**The volume per atom and density of crystals that contain zirconium from calculations**

Below, the table shows the volume per atom and density of 11 crystals that contain zirconium, as we calculate them with PBE in VASP. The formula of each crystal fixes its mean atomic mass, so this column is not a result of the calculations.

```
crystal  structure  volume per atom (Å³)  mean atomic mass (u)  density (g/cm³)
Zr2BeS4      F-43m                 27.47                  45.7            2.761
Zr2VSe3     I4/mmm                 22.98                  78.4            5.663
Zr7B         Fm-3m                 20.96                  81.2            6.430
ZrSi3       P6/mmm                 15.96                  43.9            4.564
CaZr2N3     P6/mmm                 14.35                  44.1            5.102
ZrB           R-3m                 13.90                  51.0            6.095
Zr4TiC5        P-1                 12.53                  47.3            6.266
ZrNb2N4        P-1                 12.33                  47.6            6.408
ZrTa2N4       Pmma                 12.23                  72.7            9.876
ZrMo2C2     P4/mmm                 12.15                  61.4            8.396
Zr3AlN4     I4/mmm                 11.46                  44.6            6.460
```

As a rule, the table shows a lower density for crystals whose volume per atom is larger. Zr7B does not follow this trend. Its volume per atom is larger than that of ZrB (20.96 Å³ against 13.90 Å³), but its density is higher (6.430 g/cm³ against 6.095 g/cm³). Zr7B has the larger volume per atom, yet it is denser than ZrB. The reason is that its atoms are heavier on average, 81.2 u against 51.0 u. Since density is the mean atomic mass divided by the volume per atom, the heavier atoms more than make up for the extra room. We find a further exception in Zr2VSe3 and ZrSi3. Although Zr2VSe3 has the larger volume per atom (22.98 Å³ for Zr2VSe3, 15.96 Å³ for ZrSi3), its density of 5.663 g/cm³ is higher than the 4.564 g/cm³ of ZrSi3. In Zr2VSe3 each atom has more room than in ZrSi3, but the atoms are heavier, at 78.4 u on average against 43.9 u. Density is mean atomic mass divided by volume per atom, so the greater mass makes Zr2VSe3 the denser of the two.